For 8 crystals of space group Pmm2 that contain phosphorus, density and lattice parameter a were calculated with PW91, using GPAW. The table gives the results. Mean atomic masses come from the formulas, not from the calculations.

\begin{tabular}{lrrr}
\hline
crystal & density (g/cm³) & a (Å) & mean atomic mass (u) \\
\hline
InBAsP & 4.97 & 3.6273 & 57.88 \\
Al2AsP & 3.00 & 3.9715 & 39.96 \\
GaInAsP & 4.82 & 4.1160 & 72.61 \\
GaIn3AsP3 & 4.72 & 4.1641 & 72.75 \\
AlInAsP & 4.16 & 4.1015 & 61.92 \\
AlGa3P4 & 3.53 & 3.9127 & 45.01 \\
AlGaSbP & 4.12 & 4.1323 & 62.36 \\
BaPbPI & 4.28 & 4.3852 & 125.60 \\
\hline
\end{tabular}

4.3852 Å for BaPbPI is the largest lattice parameter a listed. The smallest is 3.6273 Å, for InBAsP. As a rule, where the lattice parameter a is larger, the mean atomic mass is higher too. Al2AsP and InBAsP go against this. Al2AsP has the larger lattice parameter a (3.9715 Å against 3.6273 Å), yet its mean atomic mass is lower: 39.96 u against 57.88 u. Such calculations leave open whether all of these crystals can be made. Some of them exist only on paper.